### A table of density, mean nearest-neighbour distance and formation energy for crystals that contain lanthanum

The table below lists the density, mean nearest-neighbour distance and formation energy of 7 crystals that contain lanthanum, all calculated with PBEsol in VASP 6.6.1.

```
crystal	density (g/cm³)	mean nearest-neighbour distance (Å)	formation energy (eV/atom)
Cs2NaLaBr2Cl4 (I4/mmm)	3.5	2.9763	-2.1167
LaScAlInO6 (I-4)	6.1	1.9988	-2.9020
La2Ti2SeO5 (P4/mmm)	6.3	2.1683	-2.8980
Ba2LaAg5Se6 (C2/m)	6.7	2.7183	-1.0159
La3Al2RuO9 (P4/mmm)	7.1	2.0512	-2.9904
LaZn3SiPb (P6_3/mmc)	7.7	2.8352	-0.0437
La4Pt3O10 (I4/mmm)	9.3	2.1553	-1.9879
```

The largest mean nearest-neighbour distance in the table belongs to Cs2NaLaBr2Cl4 (2.9763 Å). The smallest mean nearest-neighbour distance belongs to LaScAlInO6 (1.9988 Å). There is a general tendency for the mean nearest-neighbour distance to be larger in crystals whose formation energy is higher. Exceptions exist. For Ba2LaAg5Se6, the formation energy is −1.0159 eV/atom and the mean nearest-neighbour distance 2.7183 Å, for Cs2NaLaBr2Cl4 they are −2.1167 eV/atom and 2.9763 Å, so the formation energy of Ba2LaAg5Se6 is higher while its mean nearest-neighbour distance is smaller.